Mean nearest-neighbour distance and density for a set of crystals of space group P3m1

Calculations with LDA in CP2K gave the mean nearest-neighbour distance and density of 10 crystals of space group P3m1, which are listed here. Unlike the other columns, the mean atomic mass follows directly from the formula.

```
crystal     mean nearest-neighbour distance (Å)  density (g/cm³)  mean atomic mass (u)
Bi3Te2Se                                   3.01              8.5                 160.2
Bi5SbTe5Se                                 3.04              8.2                 157.0
MgHg3S2O2                                  2.27              7.7                  90.3
InGe2BiTe5                                 2.94              7.1                 123.0
TiMoTe3S                                   2.61              6.6                  93.1
Ga2InN3                                    1.96              6.5                  49.4
Si3Sn3C2                                   2.14              5.6                  58.1
ScSbTe3                                    2.82              5.4                 109.9
AlIn3As4                                   2.55              5.3                  83.9
Ti2Sn2SeS7                                 2.48              4.4                  53.0
```

In most cases, a larger mean nearest-neighbour distance goes with a higher mean atomic mass. The tendency does not hold for Bi5SbTe5Se and Bi3Te2Se. Although Bi5SbTe5Se has the larger mean nearest-neighbour distance, 3.04 Å compared with 3.01 Å, its mean atomic mass of 157.0 u is lower than the 160.2 u of Bi3Te2Se.